**Band gaps of selected crystals that contain tin**

For 15 crystals that contain tin I calculated band gaps with RPBE. The runs were done in GPAW, and the results are in the table. Structures were not relaxed at this level but taken from a PBE relaxation. Mean atomic mass comes from the formula alone, not from the calculations.

| crystal | structure | mean atomic mass (u) | band gap (eV) |
|---|---|---|---|
| Sn2Te6C | C222 | 112.78 | 0.000 |
| Rb2SnI4Br2 | Imm2 | 106.34 | 0.511 |
| YRu3SiSn | P-6m2 | 89.82 | 0.000 |
| MnNi2Sn | Heusler | 72.76 | 0.000 |
| CdSnO2 | Pm | 65.78 | 0.163 |
| Si2Sn | Cm | 58.29 | 0.000 |
| Si2Sn | C2/m | 58.29 | 0.325 |
| Cd4SiSnO8 | F-43m | 51.74 | 0.523 |
| MgSn2O3 | P3m1 | 51.62 | 0.267 |
| ZrSn3O8 | Fmm2 | 47.95 | 2.646 |
| Sr2TiSnO6 | P4/mmm | 43.78 | 2.710 |
| ZrTiSiSnO8 | I-4m2 | 34.49 | 2.439 |
| Mg2SiSnN4 | I-4 | 31.43 | 2.071 |
| Li8WSnO8 | P-1 | 27.00 | 2.365 |
| SnC3O8 | P3m1 | 23.56 | 1.370 |

There is an inverse tendency between band gap and mean atomic mass. Where the band gap is larger, the mean atomic mass is mostly lower. The tendency breaks for Rb2SnI4Br2 and Si2Sn (Cm). Although the band gap of Rb2SnI4Br2 (0.511 eV) is larger than that of Si2Sn (Cm) (0.000 eV), the mean atomic mass of Rb2SnI4Br2 (106.34 u) is higher than that of Si2Sn (Cm) (58.29 u).